r2SCAN+rVV10 calculations in VASP gave the density, density of states near the Fermi level and volume per atom listed here for 14 crystals that contain tungsten.

| crystal | structure | density (g/cm³) | DOS within 0.2 eV of the Fermi level (states/eV per atom) | volume per atom (Å³) |
|---|---|---|---|---|
| Ti2WSe6 | C2/m | 6.5 | 0.504 | 21.4 |
| NbWSe2S2 | P3m1 | 6.9 | 0.448 | 20.2 |
| WSnSe4 | P3m1 | 7.2 | 0.250 | 23.8 |
| TaWS4 | P-6m2 | 7.3 | 0.373 | 18.8 |
| WPbSe2S2 | P3m1 | 7.5 | 0.334 | 22.7 |
| ReWSe2S2 | P3m1 | 8.6 | 0.594 | 19.1 |
| Nb4WC5 | R-3m | 9.1 | 0.395 | 11.2 |
| ReWTeSe3 | P3m1 | 9.4 | 0.460 | 21.6 |
| AlW | Cmmm | 11.6 | 0.426 | 15.1 |
| AlRu2W | Heusler | 12.2 | 1.005 | 14.1 |
| WN | wurtzite | 14.1 | 0.648 | 11.6 |
| Ta3W2C5 | R-3m | 14.9 | 0.312 | 10.8 |
| WB | Cmcm | 15.7 | 0.368 | 10.3 |
| TaW2N3 | P-6m2 | 15.8 | 0.401 | 10.3 |

The density ranged from 6.5 g/cm³ for Ti2WSe6 to 15.8 g/cm³ for TaW2N3. On the whole, a larger volume per atom went with a lower density in this table. ReWTeSe3 and TaWS4 did not fit the tendency. ReWTeSe3 had the larger volume per atom, 21.6 Å³ against 18.8 Å³, and still the higher density, 9.4 g/cm³ against 7.3 g/cm³. Although the volume per atom of ReWTeSe3 was larger than that of TaWS4, ReWTeSe3 was the denser of the two, because its atoms were heavier on average (122.4 u against 82.2 u). Since density is the mean atomic mass divided by the volume per atom, this accounts for the difference. Likewise, WPbSe2S2 had a larger volume per atom than NbWSe2S2 (22.7 Å³ against 20.2 Å³), while the density of WPbSe2S2 (7.5 g/cm³) was higher than that of NbWSe2S2 (6.9 g/cm³). The higher density of WPbSe2S2 compared with NbWSe2S2, despite its larger volume per atom, came from the mean atomic mass: 102.2 u for WPbSe2S2 against 83.1 u for NbWSe2S2. Density is mean atomic mass over volume per atom, so the heavier atoms outweighed the extra volume.

Some of the crystals considered exist only on paper, and calculations of this kind do not show which of them can be made.